Computed effective electron mass and effective hole mass across crystals of three elements

We report the effective electron mass and effective hole mass of 16 crystals of three elements, calculated at the AM05 level with VASP 6.6.1. The crystal structures were relaxed beforehand with r2SCAN. The mean atomic mass comes from the formula alone and needs no calculation.

| crystal | electron mass (mₑ) | hole mass (mₑ) | mean atomic mass (u) |
|---|---|---|---|
| B6AsN5 (Cm) | 0.441 | 0.293 | 17 |
| Al3AsP2 (P-4m2) | 0.305 | 0.328 | 36 |
| In2HgS4 (I-4) | 0.165 | 0.384 | 80 |
| Mg4Te3S (Cm) | 0.241 | 0.510 | 64 |
| SiCN2 (Pmn2_1) | 0.624 | 0.571 | 17 |
| MgZn3O4 (Cmc2_1) | 0.223 | 0.708 | 36 |
| Zr3Ge3N8 (C2) | 0.675 | 0.956 | 43 |
| CaZrO3 (Cmcm) | 0.647 | 1.015 | 36 |
| Ag3AsO3 (R3c) | 1.040 | 1.060 | 64 |
| ScAlO3 (R3c) | 2.646 | 1.111 | 24 |
| CaMg3C8 (Immm) | 0.462 | 1.378 | 17 |
| Pb2TeO5 (C2/m) | 0.588 | 1.496 | 78 |
| Rb3W2Cl9 (P6_3/mmc) | 6.316 | 1.748 | 67 |
| CaMoO4 (I4_1/a) | 2.594 | 2.162 | 33 |
| WSnO5 (C2) | 1.243 | 3.020 | 55 |
| Rb3Mo2Cl9 (P6_3/mmc) | 2.300 | 3.457 | 55 |

Crystals with a larger effective hole mass tend to have a larger effective electron mass as well. CaMg3C8 and Zr3Ge3N8 go against this trend: CaMg3C8 has the larger effective hole mass of the two (1.378 mₑ against 0.956 mₑ), yet its effective electron mass is smaller (0.462 mₑ against 0.675 mₑ). Likewise, MgZn3O4 combines a larger effective hole mass than B6AsN5 (0.708 mₑ compared with 0.293 mₑ) with an effective electron mass that is smaller (0.223 mₑ compared with 0.441 mₑ). The effective electron mass is largest for Rb3W2Cl9 (6.316 mₑ) and smallest for In2HgS4 (0.165 mₑ).